Here are 14 crystals that contain tungsten with their Drude plasma energy and c-axis product of resistivity and mean free path. The values come from r2SCAN calculations run in the unnamed code.

| crystal | structure | Drude plasma energy (eV) | c-axis product of resistivity and mean free path (×10⁻¹⁶ Ω m²) |
|---|---|---|---|
| TiIr2W | P4/mmm | 6.5 | 8.632 |
| HfW2C3 | P-3m1 | 5.7 | 9.748 |
| ZrWSi | P3m1 | 3.8 | 28.621 |
| Ta2WCN2 | P-6m2 | 1.8 | 204.121 |
| Ta2WMo3 | P4/mmm | 7.0 | 9.001 |
| WMoSi | R3m | 6.8 | 5.617 |
| WC | WC type | 3.1 | 32.036 |
| HfWC2 | P-3m1 | 3.9 | 14.012 |
| Ti2NiW | P4/mmm | 4.9 | 14.493 |
| W3N2 | R-3m | 7.0 | 31.020 |
| Nb3W | P4/mmm | 8.2 | 5.411 |
| ZrWSi2 | P-6m2 | 4.8 | 12.170 |
| WSiGe | I4mm | 2.6 | 46.135 |
| W4Mo | R-3m | 7.5 | 8.372 |

As a rule, though with exceptions, the c-axis product of resistivity and mean free path is smaller where the Drude plasma energy is higher. Compare W3N2 and ZrWSi2: W3N2 has a Drude plasma energy of 7.0 eV and ZrWSi2 one of 4.8 eV, so W3N2 has the higher Drude plasma energy. Its c-axis product of resistivity and mean free path is larger, though: 31.020 ×10⁻¹⁶ Ω m² for W3N2, 12.170 ×10⁻¹⁶ Ω m² for ZrWSi2. For the 3 crystals that contain molybdenum, the Drude plasma energy averages 7.1 eV. The others average 4.8 eV.